## Numerical experiment: density, formation energy and mean nearest-neighbour distance of crystals of space group P31m

In this experiment 9 crystals of space group P31m were calculated with SevenNet-0 in SevenNet, and their density, formation energy and mean nearest-neighbour distance are set out below. The mean atomic mass is not a calculated result. It follows directly from the chemical formula.

```json
[
  {"crystal": "Sc6Al3GaB2N12", "density (g/cm³)": 3.6, "formation energy (eV/atom)": -1.1862, "mean atomic mass (u)": 25.4, "mean nearest-neighbour distance (Å)": 1.8751},
  {"crystal": "Sc6Al3Ga2BN12", "density (g/cm³)": 3.8, "formation energy (eV/atom)": -1.2361, "mean atomic mass (u)": 27.9, "mean nearest-neighbour distance (Å)": 1.9105},
  {"crystal": "Si5GeSn3C9", "density (g/cm³)": 4.9, "formation energy (eV/atom)": 0.2748, "mean atomic mass (u)": 37.6, "mean nearest-neighbour distance (Å)": 1.9615},
  {"crystal": "MgZn5O6", "density (g/cm³)": 5.0, "formation energy (eV/atom)": -1.6720, "mean atomic mass (u)": 37.3, "mean nearest-neighbour distance (Å)": 1.9976},
  {"crystal": "Zn6Te3SeS2", "density (g/cm³)": 5.0, "formation energy (eV/atom)": -0.5789, "mean atomic mass (u)": 76.5, "mean nearest-neighbour distance (Å)": 2.4756},
  {"crystal": "Cd6Te3SeS2", "density (g/cm³)": 5.2, "formation energy (eV/atom)": -0.5336, "mean atomic mass (u)": 100.0, "mean nearest-neighbour distance (Å)": 2.6678},
  {"crystal": "Hg6Te3SeS2", "density (g/cm³)": 7.3, "formation energy (eV/atom)": -0.1513, "mean atomic mass (u)": 144.1, "mean nearest-neighbour distance (Å)": 2.6839},
  {"crystal": "PtBi2", "density (g/cm³)": 12.4, "formation energy (eV/atom)": -0.2406, "mean atomic mass (u)": 204.3, "mean nearest-neighbour distance (Å)": 2.8228},
  {"crystal": "PtPb2", "density (g/cm³)": 12.3, "formation energy (eV/atom)": -0.1705, "mean atomic mass (u)": 203.2, "mean nearest-neighbour distance (Å)": 2.8644}
]
```

The density and the mean nearest-neighbour distance broadly go together: crystals whose density is higher mostly have a larger mean nearest-neighbour distance. PtBi2 and PtPb2 do not fit the pattern. With 12.4 g/cm³, PtBi2 has a higher density than PtPb2 with 12.3 g/cm³, yet the mean nearest-neighbour distance of PtBi2 (2.8228 Å) is smaller than that of PtPb2 (2.8644 Å). PtBi2 shows the highest density in the table (12.4 g/cm³), Sc6Al3GaB2N12 the lowest (3.6 g/cm³). Replacing one element by the next member down its group raises the density each time (Zn6Te3SeS2 5.0 g/cm³, Cd6Te3SeS2 5.2 g/cm³, Hg6Te3SeS2 7.3 g/cm³).